Computed mean nearest-neighbour distance, formation energy and density for a set of crystals of three elements

Calculations with SCAN, carried out in VASP 6.6.1, gave the mean nearest-neighbour distance, formation energy and density of 15 crystals of three elements shown in the table. The mean atomic mass was not calculated but followed directly from the formula of each crystal.

```
crystal          structure  mean nearest-neighbour distance (Å)  formation energy (eV/atom)  mean atomic mass (u)  density (g/cm³)
NaTaO3                 R3c                                 2.00                     -2.9187                    50             7.12
ScPt3B               Pm-3m                                 2.27                     -0.7622                   128            14.48
ScAlN2                R-3m                                 2.11                     -1.7877                    25             4.23
AuPdSn8               C222                                 2.80                     -0.1300                   125             8.51
TaNb3N4               Pmm2                                 2.22                     -1.2595                    64             9.78
SnSiO4                Pmmm                                 1.87                     -2.1919                    35             5.82
TaZnO3    cubic perovskite                                 2.14                     -2.0677                    59             7.93
TiTaC                P-3m1                                 2.15                     -0.6442                    80            10.02
TiGeO4              P2_1/c                                 1.90                     -2.5876                    31             5.14
TiTaC2               P-6m2                                 2.16                     -0.1132                    63             9.64
InCuAg2               P3m1                                 2.75                      0.1158                    99             9.56
Cu3AgPt2              P3m1                                 2.59                     -0.1042                   115            14.09
Mg7CdSi4             P-43m                                 2.73                     -0.1479                    33             2.60
Hg3SeS2              I-4m2                                 2.58                     -0.1707                   124             7.68
CaMgC4                Cmmm                                 1.61                      0.0669                    19             2.07
```

The highest density in the set belonged to ScPt3B, at 14.48 g/cm³, while CaMgC4 had the lowest density, at 2.07 g/cm³. On the whole, the mean atomic mass and the density rose together: crystals whose mean atomic mass was higher mostly also had a higher density. For AuPdSn8 and TiTaC, the relation was reversed: AuPdSn8 had the higher mean atomic mass (125 u, compared with 80 u), yet its density (8.51 g/cm³) was lower than that of TiTaC (10.02 g/cm³). Although the atoms of AuPdSn8 are heavier, it is the less dense of the two because they take up more room, with a volume per atom of 24.44 Å³ against 13.30 Å³ for TiTaC.